### Calculated effective electron mass and minimum direct gap of crystals that contain oxygen

The table lists effective electron mass and minimum direct gap for 12 crystals that contain oxygen, calculated with r2SCAN in GPAW. The column of mean atomic mass needs no calculation, since the formula fixes it. Such calculations do not establish that each crystal can be made, and some of them exist only on paper.

```
crystal              mean atomic mass (u)  electron mass (mₑ)  minimum direct gap (eV)
Si3CO8 (Fmm2)                          19                0.63                     6.08
TiSi3O8 (P3)                           22                4.69                     4.88
Si3GeO8 (C2/m)                         24                0.48                     4.83
Si2GeO6 (C2/c)                         25                0.53                     4.62
BaSrZr2O6 (Imm2)                       50                0.66                     4.10
LuNbSiGeO8 (I-4m2)                     41                2.56                     3.48
Rb4SiO4 (P-1)                          48                0.45                     3.29
Mg2ZnCdO4 (P4/mmm)                     36                0.24                     3.02
Ba3ZrTi2O9 (P4/mmm)                    50                0.71                     2.35
ScGaCu2O4 (P-3m1)                      38                0.49                     1.98
HfPbSO2 (P4/mmm)                       90                0.19                     1.81
HfWO5 (Pmn2_1)                         63                0.78                     1.22
```

A higher mean atomic mass mostly goes with a smaller minimum direct gap. This does not hold for BaSrZr2O6 and ScGaCu2O4. Although BaSrZr2O6 has the higher mean atomic mass (50 u against 38 u), its minimum direct gap of 4.10 eV is larger than the 1.98 eV of ScGaCu2O4. Mean minimum direct gap: 4.53 eV for the 6 crystals that contain silicon, 2.41 eV for the others.